Below are 7 crystals of space group Fm-3m that contain oxygen with their band gap, lattice parameter a and density, as calculated in VASP 6.6.1 with optB88-vdW. The mean atomic mass column is taken from the formula rather than from the calculations.

| crystal | mean atomic mass (u) | band gap (eV) | a (Å) | density (g/cm³) |
|---|---|---|---|---|
| Y6Al2O | 67.0 | 0.0 | 9.5289 | 4.63 |
| SrCaTi2O6 | 31.9 | 1.9 | 7.7975 | 4.48 |
| Ba2LuSbO6 | 66.7 | 3.4 | 8.4090 | 7.45 |
| Ba2LaSbO6 | 63.1 | 4.0 | 8.6979 | 6.37 |
| Ba2YSbO6 | 58.1 | 3.7 | 8.4683 | 6.36 |
| Sr2MnFeO6 | 38.2 | 0.0 | 7.6719 | 5.62 |
| Sr2MnCoO6 | 38.5 | 0.0 | 7.6358 | 5.75 |

The largest lattice parameter a in the table belongs to Y6Al2O (9.5289 Å), the smallest lattice parameter a to Sr2MnCoO6 (7.6358 Å). There is a rough trend that the lattice parameter a is larger where the mean atomic mass is higher. The trend breaks for Sr2MnCoO6 and SrCaTi2O6. Sr2MnCoO6 has a mean atomic mass of 38.5 u and SrCaTi2O6 one of 31.9 u, yet the lattice parameter a is 7.6358 Å for Sr2MnCoO6 and 7.7975 Å for SrCaTi2O6, so smaller for Sr2MnCoO6. The 3 crystals that contain strontium have a mean lattice parameter a of 7.7017 Å, the others one of 8.7760 Å. Whether all of these crystals can be made is not something these calculations show, and a few of them exist only on paper.